In the table, calculated values of the minimum direct gap, minimum optical phonon frequency and maximum zone-centre phonon frequency without LO shift are given for 9 crystals that contain tellurium. The calculations were performed with SIESTA at the AM05 level.

```
crystal      structure  minimum direct gap (eV)  min. optical phonon at Γ (cm⁻¹)  max. phonon at Γ, no LO shift (cm⁻¹)
Mg3Te2Se         P-3m1                    1.454                            65.94                                291.27
Pb3Te2Se         P-3m1                    0.680                            39.12                                129.42
AgInTe2          I-42d                    0.155                            31.57                                165.23
ZnCd3Te2Se2       P3m1                    0.199                            23.32                                198.98
Zn5TeSe2S2       I-4m2                    1.217                            41.20                                308.86
HgZnTe2            R3m                    0.334                            33.65                                189.54
Rb2NiTe2          Immm                    0.427                            41.20                                255.99
CaIn2Te4           I-4                    1.524                            50.04                                182.44
Mg2TeSe            R3m                    1.825                            46.02                                295.12
```

Crystals with a larger minimum direct gap tend to have a higher minimum optical phonon frequency as well. A departure from this tendency is seen for Mg2TeSe and Mg3Te2Se. Although the minimum direct gap of Mg2TeSe (1.825 eV) is larger than that of Mg3Te2Se (1.454 eV), its minimum optical phonon frequency is lower, at 46.02 cm⁻¹ against 65.94 cm⁻¹. Of all entries, Mg3Te2Se has the highest minimum optical phonon frequency and ZnCd3Te2Se2 the lowest, with 65.94 cm⁻¹ and 23.32 cm⁻¹ respectively.